Each row of the table is one of 10 point defects in crystals that contain selenium. The outward shift of the neighbours, maximum shift of a host atom and defect formation energy are given for each. The calculations used SevenNet-l3i5+D3(BJ) and were run in SevenNet 0.13.0.

| crystal | crystal structure | defect | mean outward shift of neighbours (Å) | max. shift of a host atom (Å) | defect formation energy (eV) |
|---|---|---|---|---|---|
| GeAsSe | – | Ge vacancy (site 1 of 2), sheet, cell of 23 atoms | -0.6 | 1.08 | 1.4 |
| Se | P3_221 | Se vacancy, cell of 26 atoms | -0.6 | 0.61 | 0.9 |
| Cd6Se5S | R3 | Cd vacancy (site 4 of 4), cell of 23 atoms | -0.2 | 0.26 | 2.9 |
| Bi2Te2Se | R-3m | Se-on-Bi antisite, cell of 35 atoms | -0.1 | 0.15 | 1.0 |
| Hf3TiSe8 | P2/m | Hf vacancy (site 3 of 3), cell of 23 atoms | -0.1 | 0.22 | 6.9 |
| Sn4SeS7 | Cm | Se-on-Sn antisite (site 4 of 4), cell of 24 atoms | 0.0 | 0.16 | 2.5 |
| Mo2SeS3 | P3m1 | S vacancy (site 3 of 3), cell of 23 atoms | 0.1 | 0.08 | 3.1 |
| W2Mo2Se5S3 | P3m1 | Se-on-W antisite (next to 3 S and 3 Se), cell of 36 atoms | 0.2 | 0.29 | 4.3 |
| SbSeI | Pnma | I-on-Se antisite, cell of 36 atoms | 0.2 | 0.21 | 0.0 |
| HfSe2 | CdI2 type | Se vacancy, +1.5% biaxial strain in the (0001) plane, cell of 26 atoms | 0.3 | 0.34 | 0.8 |

Start with the extremes. The Hf vacancy in Hf3TiSe8 has the highest defect formation energy in the table, at 6.9 eV. The I-on-Se antisite in SbSeI has the lowest, at 0.0 eV. Now compare maximum shift of a host atom and defect formation energy. In this table there is no clear relation between them.

The defect energies refer to exchange of atoms with the pure elements. The defects themselves are neutral.